Below are the density of states near the Fermi level, density and Fermi velocity of 12 elemental crystals. They were calculated with AM05. The program was SIESTA.

```
crystal  structure  DOS within 0.2 eV of the Fermi level (states/eV per atom)  density (g/cm³)  mean Fermi velocity (×10⁵ m/s)
Pd            R-3m                                                      2.306             12.2                            2.26
La             hcp                                                      1.836              6.4                            3.35
Ni             fcc                                                      1.689              9.4                            2.85
Lu             hcp                                                      1.633             10.5                            3.06
Zr             fcc                                                      1.433              6.8                            5.05
Nb             hcp                                                      1.329              8.5                            5.07
Ta             hcp                                                      1.224             16.6                            5.22
Pb             fcc                                                      0.493             11.1                           14.35
In          I4/mmm                                                      0.447              7.3                           15.34
Tl             hcp                                                      0.437             11.5                           11.07
Cu        P6_3/mmc                                                      0.304              9.5                           10.43
Au             bcc                                                      0.275             19.0                           14.32
```

The table shows a tendency. The Fermi velocity mostly falls as the density of states near the Fermi level grows. Pb and Cu form an exception. Pb has the higher density of states near the Fermi level of the two, with 0.493 states/eV per atom against 0.304 states/eV per atom. Its Fermi velocity, however, is higher, with 14.35 ×10⁵ m/s against 10.43 ×10⁵ m/s.